Here we look at 7 crystals that contain aluminium. For each one, the table gives the Debye temperature, mean nearest-neighbour distance and longitudinal speed of sound as calculated with r2SCAN using the unnamed plane-wave code.

```
crystal      structure  elastic Debye temperature (K)  mean nearest-neighbour distance (Å)  longitudinal speed of sound (km/s)
TaAlPt2         P4/mmm                          264.8                               2.6845                                 4.4
TiTaAlW          F-43m                          311.4                               2.7628                                 4.9
Al2NiS4           C2/m                          459.8                               2.3612                                 6.5
InAlN2           P-4m2                          557.1                               1.9753                                 7.2
Al4CoRu3         Im-3m                          558.3                               2.5556                                 7.0
Al6Co2RhRu3       Cmmm                          579.5                               2.5188                                 7.1
Ga3AlN4           R-3m                          807.0                               2.0790                                 8.5
```

As a general pattern, the longitudinal speed of sound tends to be higher where the Debye temperature is higher. Some crystals may not follow it. Exceptions do occur, such as Al4CoRu3 compared with InAlN2. With 558.3 K against 557.1 K, Al4CoRu3 has the higher Debye temperature, but its longitudinal speed of sound (7.0 km/s) is lower than that of InAlN2 (7.2 km/s).